The table gives effective hole mass and minimum direct gap of 10 crystals that contain aluminium. These are calculated values, obtained with TASK in VASP. The crystal structures were relaxed beforehand with HSE06.

| crystal | structure | hole mass (mₑ) | minimum direct gap (eV) |
|---|---|---|---|
| Al2CuAsTe2 | I-4m2 | 0.41 | 1.67 |
| Al2CuAsS2 | I-4m2 | 0.79 | 2.06 |
| AlHgNO | Pmma | 1.18 | 3.44 |
| ZnAlNO | Pmc2_1 | 1.00 | 3.79 |
| MgAlNO | Pmc2_1 | 1.51 | 5.17 |
| AlCdNO | Pmc2_1 | 1.09 | 2.67 |
| Sr3Al2O6 | I4/mmm | 1.09 | 3.80 |
| ZnAlAsSe | R3m | 0.33 | 2.89 |
| Al2CuAsSe2 | I-4m2 | 0.66 | 1.87 |
| SrAlGaSe4 | P4/nbm | 0.79 | 3.25 |

The trend is positive. Crystals whose effective hole mass is larger usually show a larger minimum direct gap. The trend fails for Al2CuAsS2 and ZnAlAsSe. Of the two, Al2CuAsS2 has the larger effective hole mass, at 0.79 mₑ against 0.33 mₑ. Yet its minimum direct gap of 2.06 eV is smaller than the 2.89 eV of ZnAlAsSe.